The table below lists the Debye temperature, elastic constant C11 and formation energy of 11 crystals of three elements, calculated with PBE+D3(BJ) in VASP 6.6.1.

```json
[
  {"crystal": "ZnSiN2", "structure": "R3m", "elastic Debye temperature (K)": 664.74, "C11 (GPa)": 326.7, "formation energy (eV/atom)": -0.5671},
  {"crystal": "GaBP2", "structure": "R3m", "elastic Debye temperature (K)": 610.14, "C11 (GPa)": 210.7, "formation energy (eV/atom)": -0.1597},
  {"crystal": "LiMgF3", "structure": "cubic perovskite", "elastic Debye temperature (K)": 599.81, "C11 (GPa)": 164.3, "formation energy (eV/atom)": -3.1409},
  {"crystal": "NaMgF3", "structure": "cubic perovskite", "elastic Debye temperature (K)": 572.43, "C11 (GPa)": 156.9, "formation energy (eV/atom)": -3.2602},
  {"crystal": "MgAgF3", "structure": "cubic perovskite", "elastic Debye temperature (K)": 403.20, "C11 (GPa)": 152.9, "formation energy (eV/atom)": -2.5073},
  {"crystal": "Al3As2P", "structure": "I-4m2", "elastic Debye temperature (K)": 424.78, "C11 (GPa)": 144.0, "formation energy (eV/atom)": -0.4653},
  {"crystal": "CuSnO2", "structure": "I4mm", "elastic Debye temperature (K)": 267.23, "C11 (GPa)": 128.2, "formation energy (eV/atom)": -0.8792},
  {"crystal": "Al3SbAs2", "structure": "I-4m2", "elastic Debye temperature (K)": 342.26, "C11 (GPa)": 121.1, "formation energy (eV/atom)": -0.2755},
  {"crystal": "Al2SbAs", "structure": "P3m1", "elastic Debye temperature (K)": 318.60, "C11 (GPa)": 108.5, "formation energy (eV/atom)": -0.1997},
  {"crystal": "Al2BiAs", "structure": "P-4m2", "elastic Debye temperature (K)": 263.53, "C11 (GPa)": 103.1, "formation energy (eV/atom)": -0.0581},
  {"crystal": "Y2Te2S", "structure": "R-3m", "elastic Debye temperature (K)": 218.50, "C11 (GPa)": 75.5, "formation energy (eV/atom)": -1.5864}
]
```

The Debye temperature ranges from 218.50 K for Y2Te2S to 664.74 K for ZnSiN2. The Debye temperature and the elastic constant C11 tend to move together in this table, although not every pair of crystals follows the pattern. Not every pair fits. Take Al3As2P (Debye temperature 424.78 K, elastic constant C11 144.0 GPa) and MgAgF3 (Debye temperature 403.20 K, elastic constant C11 152.9 GPa): Al3As2P has the higher Debye temperature, yet its elastic constant C11 is lower.